Table lists 12 chromium-doped crystals with substitution energy and change in volume per atom, calculated with PBEsol in VASP.

| crystal | crystal structure | defect | substitution energy (eV) | change in volume (%) |
|---|---|---|---|---|
| TiIrO4 | P-42_1m | Cr-doped, cell of 24 atoms | 3.271 | -1.31 |
| LaNi2As2 | P4/nmm | Cr-doped, cell of 30 atoms | 1.151 | 0.77 |
| VFeN2 | P-4m2 | Cr-doped, cell of 32 atoms | 0.852 | -0.50 |
| MnAl2Te4 | I-42m | Cr-doped, cell of 28 atoms | 0.779 | -0.07 |
| Ni3Pb2S2 | R-3m | Cr-doped, cell of 28 atoms | 0.727 | 0.72 |
| Mn3O4 | I4_1/amd | Cr-doped, cell of 28 atoms | 0.631 | -0.62 |
| WMoSi4 | I4_1/amd | Cr-doped, cell of 24 atoms | 0.613 | -1.32 |
| Al5CuWMo | P4/mmm | Cr-doped, cell of 32 atoms | 0.269 | -0.72 |
| MnAlFe2 | Heusler | Cr-doped, cell of 32 atoms | 0.052 | 0.04 |
| WB2 | P6_3/mmc | Cr-doped, cell of 48 atoms | -0.141 | -0.83 |
| Sr2MnO4 | I4/mmm | Cr-doped, cell of 28 atoms | -0.363 | 0.39 |
| ZnCoO2 | R-3m | Cr-doped, cell of 28 atoms | -2.114 | 0.28 |

Cr-doped LaNi2As2 has the largest change in volume per atom in the table, 0.77 %. Cr-doped WMoSi4 has the smallest, -1.32 %. In this set, substitution energy does not follow change in volume per atom in any clear way. Similar change in volume per atom, different substitution energy: Cr-doped TiIrO4 (-1.31 %, 3.271 eV) and Cr-doped WMoSi4 (-1.32 %, 0.613 eV). Crystals that contain tungsten: 3, mean change in volume per atom -0.96 %. All others: mean -0.03 %.

The defects considered carry no charge, and their energies assume atoms exchanged with the pure elements.